**Calculated density and band gap of crystals that contain oxygen**

For 12 crystals that contain oxygen, the table gives the density and band gap as HISS calculations in the unnamed code yield them.

| crystal | density (g/cm³) | band gap (eV) |
|---|---|---|
| YAl3O6 (R3) | 4.664 | 8.1 |
| KNbO3 (R3m) | 4.703 | 4.5 |
| ScGaO3 (R-3c) | 5.329 | 6.7 |
| LaCuO2 (P6_3/mmc) | 5.400 | 4.4 |
| Ba3AlO5 (I4/mcm) | 5.759 | 0.0 |
| La3YO6 (Cm) | 6.414 | 6.1 |
| La2O3 (P-3m1) | 6.646 | 5.9 |
| Ba2GeO4 (I4/mmm) | 6.707 | 5.3 |
| AlGa2Ag3O6 (C2/m) | 7.035 | 3.2 |
| SiGePb6O2 (P4/mmm) | 9.461 | 0.0 |
| Bi2SeO2 (I4/mmm) | 9.677 | 1.5 |
| IrO2 (rutile) | 12.028 | 0.0 |

The density ranges from 4.664 g/cm³ for YAl3O6 to 12.028 g/cm³ for IrO2. Crystals with a larger band gap tend to have a lower density. La3YO6 and KNbO3 run against this trend: La3YO6 has the larger band gap (6.1 eV against 4.5 eV), yet its density is higher, 6.414 g/cm³ against 4.703 g/cm³.